# Elemental crystals compared by shear modulus and Poisson's ratio

For 10 elemental crystals, the shear modulus and Poisson's ratio were computed at the RPBE level with GPAW 26.7.0. The table gives the results.

| crystal | structure | shear modulus (GPa) | Poisson's ratio |
|---|---|---|---|
| Pt | fcc | 50.7 | 0.3965 |
| Si | diamond | 61.9 | 0.2064 |
| Ni | fcc | 90.1 | 0.2881 |
| Ir | fcc | 214.9 | 0.2350 |
| W | bcc | 145.9 | 0.2876 |
| V | bcc | 39.2 | 0.3938 |
| Ru | fcc | 181.7 | 0.2398 |
| Cu | fcc | 45.2 | 0.3343 |
| Ag | fcc | 23.4 | 0.3575 |
| Ti | fcc | 37.2 | 0.3397 |

The table shows a tendency for the Poisson's ratio to drop as the shear modulus rises. Compare Pt and Ti: the shear modulus is 50.7 GPa for Pt and 37.2 GPa for Ti, while the Poisson's ratio is 0.3965 and 0.3397. Against the tendency, the Poisson's ratio of Pt is higher. No crystal in the table exceeds the shear modulus of Ir, and none falls below that of Ag.